**Crystals of space group P-6m2 and their basal-plane product of resistivity and mean free path, Drude plasma energy and density of states near the Fermi level**

r2SCAN calculations performed in the unnamed plane-wave code provide the basal-plane product of resistivity and mean free path, Drude plasma energy and density of states near the Fermi level of the 12 crystals of space group P-6m2 collected here.

```
crystal   basal-plane product of resistivity and mean free path (×10⁻¹⁶ Ω m²)  Drude plasma energy (eV)  DOS within 0.2 eV of the Fermi level (states/eV per atom)
ZrMoC2                                                                 40.700                       3.1                                                      0.149
Nb2WCN2                                                                23.205                       2.1                                                      0.233
W2SiC                                                                  20.488                       4.2                                                      0.290
BaAlGe                                                                 18.118                       3.4                                                      0.479
ZrTaCu2                                                                13.835                       4.2                                                      0.573
RuMoGe                                                                 13.108                       4.9                                                      0.348
AlCu3                                                                  11.362                       6.7                                                      0.203
Ta2NbCN2                                                               10.541                       3.9                                                      0.390
ZrWGe2                                                                  9.828                       4.6                                                      0.853
TiNbCu2                                                                 8.725                       4.5                                                      0.982
Ru5Mo                                                                   5.490                       7.3                                                      0.896
Ru3Mo                                                                   5.245                       7.1                                                      0.925
```

A larger basal-plane product of resistivity and mean free path is, for most entries, accompanied by a lower density of states near the Fermi level. One exception concerns BaAlGe and AlCu3. The basal-plane product of resistivity and mean free path is larger for BaAlGe (18.118 ×10⁻¹⁶ Ω m²) than for AlCu3 (11.362 ×10⁻¹⁶ Ω m²), whereas the density of states near the Fermi level is higher for BaAlGe (0.479 states/eV per atom) than for AlCu3 (0.203 states/eV per atom). Averaged over the 4 crystals that contain carbon, the density of states near the Fermi level is 0.266 states/eV per atom. For the remaining crystals the mean is 0.657 states/eV per atom. With 0.982 states/eV per atom, TiNbCu2 has the highest density of states near the Fermi level of all entries, whereas the density of states near the Fermi level of ZrMoC2, 0.149 states/eV per atom, is the lowest.